# Reading a table of density of states near the Fermi level and change in volume per atom for chromium-doped crystals

Each row of the table is one of 13 chromium-doped crystals, and the columns give the density of states near the Fermi level and change in volume per atom. These values were obtained by calculation with PBEsol in VASP 6.6.1.

| crystal | crystal structure | defect | DOS within 0.4 eV of the Fermi level (states/eV per atom) | change in volume (%) |
|---|---|---|---|---|
| VZn3 | Cu3Au type | Cr-doped, cell of 32 atoms | 0.49 | -0.462 |
| Mg3MnNi2 | Fd-3m | Cr-doped, cell of 24 atoms | 0.59 | 0.057 |
| MnGaNi | P6_3/mmc | Cr-doped, cell of 36 atoms | 0.69 | 0.039 |
| WMoN2 | Pmm2 | Cr-doped, cell of 32 atoms | 0.52 | -0.831 |
| Ni3S4 | Fd-3m | Cr-doped, cell of 28 atoms | 0.61 | 0.301 |
| MnB2 | P6/mmm | Cr-doped, cell of 24 atoms | 0.30 | 0.170 |
| TiVSi4 | P2_1/m | Cr-doped, cell of 24 atoms | 0.46 | -0.861 |
| Ti2ReB2 | P4/mbm | Cr-doped, cell of 30 atoms | 0.33 | -0.739 |
| WSiC2 | P3m1 | Cr-doped, cell of 32 atoms | 0.35 | -1.061 |
| ReB2 | P6_3/mmc | Cr-doped, cell of 24 atoms | 0.26 | -1.415 |
| MgTaZnRe | F-43m | Cr-doped, cell of 32 atoms | 0.62 | -0.301 |
| WMo2C3 | P-6m2 | Cr-doped, cell of 24 atoms | 0.23 | -1.468 |
| WSi2 | I4/mmm | Cr-doped, cell of 27 atoms | 0.14 | -1.214 |

For change in volume per atom, the table runs from -1.468 % for Cr-doped WMo2C3 up to 0.301 % for Cr-doped Ni3S4. As a rough rule, crystals with a larger change in volume per atom also tend to have a higher density of states near the Fermi level. Not every pair follows this rule. Cr-doped MnB2 has a larger change in volume per atom than Cr-doped WMoN2 (0.170 % against -0.831 %), yet its density of states near the Fermi level is lower: 0.30 states/eV per atom against 0.52 states/eV per atom. Group the crystals by whether they contain nickel. The 3 that do have a mean change in volume per atom of 0.132 %, the others one of -0.818 %.